**Densities of states near the Fermi level, crystals of three elements**

The densities of states near the Fermi level of 10 crystals of three elements were calculated with optB88-vdW, using CP2K 2026.2, and are given in the table. All structures had been relaxed with r2SCAN before these calculations. The mean atomic mass column comes from the formula, not from the calculations.

| crystal | mean atomic mass (u) | DOS within 0.2 eV of the Fermi level (states/eV per atom) |
|---|---|---|
| YB2C2 (P4/mbm) | 27 | 0.2 |
| Si3GeC6 (Cm) | 23 | 0.1 |
| LaRhSi3 (I4mm) | 65 | 0.3 |
| AlWO4 (Cmmm) | 46 | 0.2 |
| BaCu2As2 (I4/mmm) | 83 | 0.5 |
| CaGa2H2 (P-3m1) | 36 | 0.1 |
| AlRu3Mo2 (P4/mmm) | 87 | 0.9 |
| ZrWSi2 (Pmc2_1) | 83 | 0.6 |
| Ga5GeSn2 (P3m1) | 82 | 0.4 |
| NbMoSi (Fmmm) | 72 | 0.8 |

On the whole, mean atomic mass follows density of states near the Fermi level: the higher the density of states near the Fermi level, the higher the mean atomic mass, with exceptions. One exception: the density of states near the Fermi level of NbMoSi is higher than that of BaCu2As2, 0.8 states/eV per atom against 0.5 states/eV per atom, yet its mean atomic mass, 72 u, is lower than 83 u.